For 10 crystals of three elements, the minimum direct gap and effective electron mass were calculated with PBE+D2 using Quantum ESPRESSO 7.5, and the results are given below. A prior relaxation with PBE provided the crystal structures for these calculations. Mean atomic masses are taken from the formulas, while all other values are calculated.

| crystal | mean atomic mass (u) | minimum direct gap (eV) | electron mass (mₑ) |
|---|---|---|---|
| Si4GeC5 (P3m1) | 24.5 | 2.86 | 0.37 |
| Si4SnC5 (P3m1) | 29.1 | 2.20 | 0.36 |
| Al4AsP3 (Amm2) | 34.5 | 1.47 | 0.31 |
| SiGe5N8 (F-43m) | 35.9 | 1.92 | 0.39 |
| Sc3InN4 (Pm-3m) | 38.2 | 0.75 | 0.31 |
| MgSiAs2 (I-42d) | 50.6 | 1.26 | 0.36 |
| Sr2NF (R-3m) | 52.1 | 1.57 | 0.33 |
| ZnSiAs2 (I-42d) | 60.8 | 0.87 | 0.06 |
| Al4Sb3As (Amm2) | 68.5 | 0.42 | 0.09 |
| CdSiAs2 (I-42d) | 72.6 | 0.37 | 0.04 |

As a tendency, the effective electron mass grows with the minimum direct gap across these crystals. The tendency does not hold for Sr2NF and MgSiAs2. With 1.57 eV against 1.26 eV, Sr2NF leads in minimum direct gap, while its effective electron mass of 0.33 mₑ is smaller than the 0.36 mₑ of MgSiAs2.

The mean effective electron mass is 0.17 mₑ among the 5 crystals that contain arsenic and 0.35 mₑ among the others. The largest effective electron mass in the table belongs to SiGe5N8 (0.39 mₑ), the smallest to CdSiAs2 (0.04 mₑ).